# Results for films that contain cadmium: ionisation energy, electron affinity and minimum direct gap

Using GPAW 26.7.0 with revPBE, we computed ionisation energy, electron affinity and minimum direct gap for 11 films that contain cadmium. The values follow. The geometries come from an earlier PBE relaxation.

| crystal | crystal structure | film | ionisation energy (eV) | electron affinity (eV) | minimum direct gap (eV) |
|---|---|---|---|---|---|
| Zn3CdSe2S2(11-20) | P3m1 | 4.0 Å | 5.91 | 3.13 | 2.78 |
| ZnCdTe2(11-20) | R3m | 9.0 Å | 5.21 | 3.55 | 1.65 |
| Zn6Cd2TeS7(11-20) | – | 8 Å, Te at the surface | 5.89 | 3.57 | 2.32 |
| Zn3CdS4(11-20) | – | 8 Å, S at the surface | 6.10 | 3.74 | 2.36 |
| CdTe(110) | zinc blende | 11.7 Å | 5.19 | 3.80 | 1.39 |
| ZnCdSeS(11-20) | P3m1 | 8.2 Å | 5.92 | 3.93 | 1.99 |
| MgCd2Se3(10-10) | P6_3mc | 7.5 Å | 5.79 | 4.06 | 1.73 |
| ZnCdHgS3(11-20) | P3m1 | 8.2 Å | 5.82 | 4.32 | 1.51 |
| CdSe(110) | zinc blende | 13.2 Å | 5.63 | 4.43 | 1.20 |
| CdS(10-10) | wurtzite | 14.6 Å | 5.94 | 4.48 | 1.46 |
| Cd2SeS(11-20) | R-3m | 7.9 Å | 5.09 | 4.76 | 0.33 |

Cd2SeS(11-20) shows the largest electron affinity here (4.76 eV), while Zn3CdSe2S2(11-20) shows the smallest (3.13 eV). Broadly, a crystal with a larger minimum direct gap has a smaller electron affinity.

One case against the tendency is Zn3CdS4(11-20) versus ZnCdTe2(11-20): minimum direct gap 2.36 eV against 1.65 eV, but electron affinity 3.74 eV against 3.55 eV, so the electron affinity of Zn3CdS4(11-20) is larger. The 6 crystals that contain zinc have a mean electron affinity of 3.71 eV, the others one of 4.31 eV.